# Data on films with (111) faces: surface energy and density of states near the Fermi level

The values in this table are calculated surface energy and density of states near the Fermi level for 11 films with (111) faces, obtained with PBEsol as implemented in the unnamed plane-wave code.

\begin{tabular}{lrrrr}
\hline
crystal & crystal structure & film & surface energy (J/m²) & DOS within 0.2 eV of the Fermi level (states/eV per atom) \\
\hline
Rb2SbCl6(111) & Fm-3m & 5.8 Å & 0.061 & 0.4 \\
Rb2OsBr6(111) & Fm-3m & 6.0 Å & 0.075 & 0.6 \\
NaPb3(111) & Cu3Au type & 8.4 Å & 0.386 & 0.3 \\
AuSn2(111) & fluorite & 7.7 Å & 0.451 & 0.4 \\
Sc6In2O(111) & Fm-3m & 20.5 Å & 1.385 & 1.2 \\
GdPt3(111) & Cu3Au type & 9.4 Å & 1.752 & 0.9 \\
Ti3Au(111) & Cu3Au type & 7.0 Å & 2.027 & 1.5 \\
Fe3Pt(111) & Cu3Au type & 6.4 Å & 2.273 & 1.3 \\
FeNi3(111) & Cu3Au type & 8.1 Å & 2.381 & 0.8 \\
HfRh3(111) & Cu3Au type & 9.0 Å & 2.434 & 1.0 \\
Ru(111) & fcc & 15.2 Å & 2.810 & 1.2 \\
\hline
\end{tabular}

The highest density of states near the Fermi level in the table belongs to Ti3Au(111), at 1.5 states/eV per atom, and the lowest to NaPb3(111), at 0.3 states/eV per atom. Crystals with a higher density of states near the Fermi level mostly have a higher surface energy as well. The tendency does not hold for Sc6In2O(111) and FeNi3(111). Although the density of states near the Fermi level of Sc6In2O(111), 1.2 states/eV per atom, is higher than that of FeNi3(111), 0.8 states/eV per atom, its surface energy of 1.385 J/m² is lower than the 2.381 J/m² of FeNi3(111).